### Table of formation energy and elastic constant C44 for crystals that contain cadmium

Here 8 crystals that contain cadmium are listed with formation energy and elastic constant C44. These values were calculated in UPET 0.3.1 with PET-MAD-S 1.6.

<table>
<tr><th>crystal</th><th>formation energy (eV/atom)</th><th>C44 (GPa)</th></tr>
<tr><td>Rb2CdI4 (I4/mmm)</td><td>−1.412</td><td>1</td></tr>
<tr><td>CdRuP2 (R3m)</td><td>−0.046</td><td>2</td></tr>
<tr><td>Zn3CdTe2Se2 (P3m1)</td><td>−0.656</td><td>17</td></tr>
<tr><td>Li6CdCl8 (Fm-3m)</td><td>−1.937</td><td>22</td></tr>
<tr><td>CdS (zinc blende)</td><td>−0.827</td><td>23</td></tr>
<tr><td>Cd6Te5Se (P-3m1)</td><td>−0.447</td><td>27</td></tr>
<tr><td>CdHgS2 (P4/mmm)</td><td>−0.420</td><td>30</td></tr>
<tr><td>Cd5TeS4 (R-3m)</td><td>−0.661</td><td>33</td></tr>
</table>

The elastic constant C44 ranges from 1 GPa for Rb2CdI4 to 33 GPa for Cd5TeS4. No clear link between the formation energy and the elastic constant C44 appears in these data. The 3 crystals that contain sulfur have a mean elastic constant C44 of 29 GPa. For the others the mean is 14 GPa.